### Crystals of space group Fm-3m that contain nitrogen: bulk modulus, formation energy and lattice parameter a

Calculated values of bulk modulus, formation energy and lattice parameter a are given for 10 crystals of space group Fm-3m that contain nitrogen. The calculations used MACE-MPA-0 in MACE 0.3.16. Mean atomic masses are taken from the formulae, not from the calculations.

```
crystal    bulk modulus (GPa)  mean atomic mass (u)  formation energy (eV/atom)   a (Å)
Ni8CN                  211.09                    50                      0.0988   7.412
Ca6SiBiN2               46.54                    51                     -0.8370   9.827
Cr6Cu2CN               201.79                    47                     -0.0294   7.585
Ca6Sb2AsN               50.27                    57                     -1.0245  10.290
Ga8PN7                 175.63                    43                      0.1040   8.811
Sc7ZrN8                202.38                    32                     -1.9690   9.046
Mg2Sc6N                 64.01                    37                     -0.4399   9.178
Ca6AuSiN2               55.58                    49                     -0.7497   9.660
TiVCo6N2               239.27                    48                     -0.1060   7.454
Sc6TiAlN8              225.53                    29                     -1.8027   8.857
```

On the whole, the bulk modulus falls as the lattice parameter a rises. Compare Sc7ZrN8 with Ga8PN7: the lattice parameter a is 9.046 Å against 8.811 Å, so larger for Sc7ZrN8, while the bulk modulus of Sc7ZrN8 is higher, 202.38 GPa against 175.63 GPa. Similarly, Sc6TiAlN8 has a larger lattice parameter a than Cr6Cu2CN, at 8.857 Å compared with 7.585 Å, while its bulk modulus is higher, at 225.53 GPa compared with 201.79 GPa. Of the entries, 3 contain calcium. Their mean bulk modulus is 50.80 GPa, compared with 188.53 GPa for the others.